We calculate the band gaps of 8 crystals of two elements with LDA in FLEUR, and the following table reports the results. Before these calculations, we relax the crystal structures with rVV10. The calculations do not produce the mean atomic mass. We obtain it from the formula.

```
crystal,structure,band gap (eV),mean atomic mass (u)
BN,Fmm2,3.31,12.4
MgCl2,P4/mmm,2.13,31.7
AlN,Fmm2,1.35,20.5
GaN,Fmm2,0.71,41.9
PdSe2,P2_1/c,0.00,88.1
TiTe2,CdI2 type,0.00,101.0
ZrTe2,Pa-3,0.00,115.5
MoSe2,Pa-3,0.00,84.6
```

In the series BN 3.31 eV, AlN 1.35 eV, GaN 0.71 eV, one element descends its group and the band gap declines with every substitution. The table shows a general tendency for the band gap to drop as the mean atomic mass grows. MgCl2 and AlN depart from the trend. With a mean atomic mass of 31.7 u, MgCl2 exceeds AlN (20.5 u), yet the band gap of MgCl2, 2.13 eV, is larger than that of AlN, 1.35 eV. The mean band gap is 1.79 eV among the 3 crystals that contain nitrogen and 0.43 eV among the others.